The following values of distance to the site's neighbours, maximum gap near the Fermi level and change in volume per atom were obtained by calculation for 8 iron-doped crystals that contain silicon. All calculations used HSE06 as implemented in the unnamed code.

| crystal | crystal structure | defect | mean distance to neighbours (Å) | max. gap near the Fermi level (eV) | change in volume (%) |
|---|---|---|---|---|---|
| BaSi2 | Pnma | Fe-doped, cell of 48 atoms | 2.5383 | 0.65 | 0.063 |
| Si | Cmcm | Fe-doped, cell of 36 atoms | 2.2779 | 0.81 | −0.584 |
| CdSiP2 | I-42d | Fe-doped, cell of 40 atoms | 2.4413 | 1.83 | −0.937 |
| SiC | zinc blende | Fe-doped, cell of 54 atoms | 1.8898 | 1.94 | 0.096 |
| Y2Si2O7 | C2/m | Fe-doped, cell of 33 atoms | 1.7607 | 2.18 | 1.710 |
| SiO2 | I-42d | Fe-doped, cell of 24 atoms | 1.7526 | 2.25 | 0.676 |
| In2Si2O7 | C2/m | Fe-doped, cell of 44 atoms | 1.7932 | 2.35 | 1.101 |
| Ni2SiO4 | spinel | Fe-doped, cell of 28 atoms | 2.1021 | 3.03 | 0.872 |

In general, the change in volume per atom is larger where the maximum gap near the Fermi level is larger. Against the tendency, Fe-doped CdSiP2 shows a larger maximum gap near the Fermi level than Fe-doped BaSi2 (1.83 eV against 0.65 eV) together with a smaller change in volume per atom (−0.937 % against 0.063 %).